Listed below are the gap between filled and empty levels and defect formation energy of 8 point defects in crystals that contain zirconium, each computed at the PBE level with CP2K 2026.2.

```
crystal    crystal structure                                             defect  gap between filled and empty levels (eV)  defect formation energy (eV)
ZrHf2TiO8              I-42m          O vacancy (3-fold site), cell of 23 atoms                                       0.6                          5.97
ZrHfSi2O8              I-4m2  Zr-on-Si antisite (site 2 of 2), cell of 36 atoms                                       4.6                          1.19
Na3ZrF8                 Cmcm         Na vacancy (site 2 of 2), cell of 23 atoms                                       0.0                          5.83
ZrTi3O8                   P1          O vacancy (site 6 of 8), cell of 23 atoms                                       0.2                          4.83
Ba2ZrSnO6              Fm-3m                       Ba vacancy, cell of 39 atoms                                       0.0                          8.59
Li2ZrTeO6                 R3  Te-on-Li antisite (site 2 of 2), cell of 40 atoms                                       0.0                          7.28
ZrTiO4                  Pnc2                Zr-on-Ti antisite, cell of 24 atoms                                       3.2                         -1.00
ZrTiPb2O6               Imm2                Zr-on-Ti antisite, cell of 40 atoms                                       2.6                         -0.82
```

On the whole, the gap between filled and empty levels and the defect formation energy moved in opposite directions: crystals whose gap between filled and empty levels was larger mostly had a lower defect formation energy. An exception was the O vacancy in ZrHf2TiO8, whose gap between filled and empty levels of 0.6 eV exceeded the 0.0 eV of the Na vacancy in Na3ZrF8, while its defect formation energy of 5.97 eV was higher than the 5.83 eV of the Na vacancy in Na3ZrF8. Only neutral defects were considered, with energies referenced to exchange of atoms with the pure elements.